Crystals that contain cadmium, calculated minimum optical phonon frequency and minimum direct gap

Below are the minimum optical phonon frequency and minimum direct gap of 12 crystals that contain cadmium. The values come from PBEsol calculations done in Quantum ESPRESSO, not from measurement.

| crystal | structure | min. optical phonon at Γ (cm⁻¹) | minimum direct gap (eV) |
|---|---|---|---|
| Sc2CdO4 | spinel | 123.4 | 2.8 |
| Al2CdS4 | spinel | 95.5 | 2.5 |
| Mg2ZnCdO4 | P4mm | 91.7 | 2.1 |
| Zn2CdSeS2 | I-4m2 | 60.0 | 1.2 |
| ZnCd3S4 | P-43m | 52.8 | 1.2 |
| ZnCdSe2 | P-4m2 | 51.1 | 0.7 |
| MgCd3SeS3 | R3m | 48.1 | 1.3 |
| ZnCd3Se2S2 | Cmm2 | 45.0 | 0.8 |
| ZnCd3Te4 | P-43m | 34.0 | 0.7 |
| AlCd2AgSe4 | I-42m | 32.3 | 0.7 |
| Mg2ZnCdTe4 | Pm | 31.8 | 1.2 |
| Mg2Cd3TeS4 | I-4m2 | 30.9 | 0.9 |

- The highest minimum optical phonon frequency belongs to Sc2CdO4, at 123.4 cm⁻¹. The lowest belongs to Mg2Cd3TeS4, at 30.9 cm⁻¹.
- In most cases, the crystal with the higher minimum optical phonon frequency also has the larger minimum direct gap.
- Compare ZnCdSe2 and Mg2ZnCdTe4: ZnCdSe2 has a higher minimum optical phonon frequency, 51.1 cm⁻¹ against 31.8 cm⁻¹, and still its minimum direct gap of 0.7 eV is smaller than the 1.2 eV of Mg2ZnCdTe4.
- The tendency also fails for ZnCd3Te4 and Mg2Cd3TeS4. Although the minimum optical phonon frequency of ZnCd3Te4 (34.0 cm⁻¹) is higher than that of Mg2Cd3TeS4 (30.9 cm⁻¹), the minimum direct gap of ZnCd3Te4 (0.7 eV) is smaller than that of Mg2Cd3TeS4 (0.9 eV).
- If we take only the 3 crystals that contain tellurium, the mean minimum optical phonon frequency is 32.2 cm⁻¹, compared with 66.7 cm⁻¹ for the remaining ones.